This table gives the band gap, effective hole mass and effective electron mass of 8 crystals that contain sulfur. All values were calculated with r2SCAN+rVV10 using VASP. All calculations used structures that had previously been relaxed with rVV10.

\begin{tabular}{lrrrr}
\hline
crystal & structure & band gap (eV) & hole mass (mₑ) & electron mass (mₑ) \\
\hline
In2SiS3 & P-1 & 1.7 & 0.6 & 0.433 \\
ZrSn3S8 & P-3m1 & 1.2 & 0.7 & 0.559 \\
WS2 & P6\_3/mmc & 1.1 & 0.7 & 0.568 \\
Ge6Sn2TeSe6S & Cm & 0.9 & 0.4 & 0.299 \\
Ge4TeSe2S & Pm & 0.8 & 0.4 & 0.347 \\
WMo3S12 & Pm & 0.8 & 1.1 & 2.319 \\
InGeSb3S7 & P3m1 & 0.7 & 0.7 & 0.245 \\
GeBiSb3S7 & P3m1 & 0.6 & 0.4 & 0.225 \\
\hline
\end{tabular}

I obtain the largest effective electron mass for WMo3S12, with 2.319 mₑ, and the smallest for GeBiSb3S7, with 0.225 mₑ. In general, the effective hole mass is larger where the effective electron mass is larger, though not in every case. This does not hold for In2SiS3 and InGeSb3S7. Although the effective electron mass of In2SiS3 is larger (0.433 mₑ compared with 0.245 mₑ), its effective hole mass of 0.6 mₑ is smaller than the 0.7 mₑ of InGeSb3S7.